For 6 crystals of space group Pm-3m that contain carbon, we compute the Poisson's ratio, density and lattice parameter a with PET-OMat-S, using UPET, and collect the results in the table below.

| crystal | Poisson's ratio | density (g/cm³) | a (Å) |
|---|---|---|---|
| Lu3TlC | 0.153 | 11.3 | 4.78 |
| Zr3TaC4 | 0.210 | 8.3 | 4.64 |
| Sc3InC | 0.170 | 4.6 | 4.56 |
| Sc3TlC | 0.167 | 6.2 | 4.56 |
| Sc3AlC | 0.177 | 3.1 | 4.51 |
| Sc3GaC | 0.172 | 4.0 | 4.48 |

As a rule, the table shows a higher density for crystals whose lattice parameter a is larger. Compared with Sc3GaC, Sc3AlC goes against the trend. It has a larger lattice parameter a, 4.51 Å instead of 4.48 Å, and still its density of 3.1 g/cm³ is lower than the 4.0 g/cm³ of Sc3GaC.